Density, formation energy and mean nearest-neighbour distance of crystals that contain iron

Below you'll find density, formation energy and mean nearest-neighbour distance for 9 crystals that contain iron. These are calculated values. I used MACE with MACE-MPA-0. The mean atomic mass isn't a calculated result. It follows from the formula. One caveat: some of these crystals exist only on paper. Whether all of them can be made is not shown by these calculations.

```
crystal      structure  density (g/cm³)  mean atomic mass (u)  formation energy (eV/atom)  mean nearest-neighbour distance (Å)
FeCoNi4Pt6      I4/mmm             15.5                   127                     -0.1275                               2.6527
Ti2FeRu         P4/mmm              7.6                    63                     -0.5848                               2.6044
FeCoNi5Pd       P4/mmm              9.1                    64                     -0.0116                               2.5059
Fe3NiSi8          Pmmm              4.7                    38                     -0.3378                               2.3219
FeSi            P6/mmm              5.3                    42                     -0.2862                               2.3902
FeNi2Pd            R3m              9.2                    70                      0.0573                               2.5414
Fe3Ir6Si2Ge      P-3m1             14.5                   121                     -0.1442                               2.5027
FeNi              P4mm              8.3                    57                     -0.0340                               2.4977
Fe5Pt2Ru          Cmmm             12.0                    96                     -0.0407                               2.6246
```

FeCoNi4Pt6 has the largest mean nearest-neighbour distance, at 2.6527 Å. Fe3NiSi8 has the smallest, at 2.3219 Å. Crystals with a larger mean nearest-neighbour distance mostly have a higher mean atomic mass as well. It's a tendency, not a rule. Compare Ti2FeRu with Fe3Ir6Si2Ge. Ti2FeRu has a larger mean nearest-neighbour distance (2.6044 Å against 2.5027 Å). Its mean atomic mass, though, is lower: 63 u against 121 u. A similar mean nearest-neighbour distance doesn't mean a similar mean atomic mass. Fe3Ir6Si2Ge has 2.5027 Å and FeNi has 2.4977 Å, yet their mean atomic masses are 121 u and 57 u.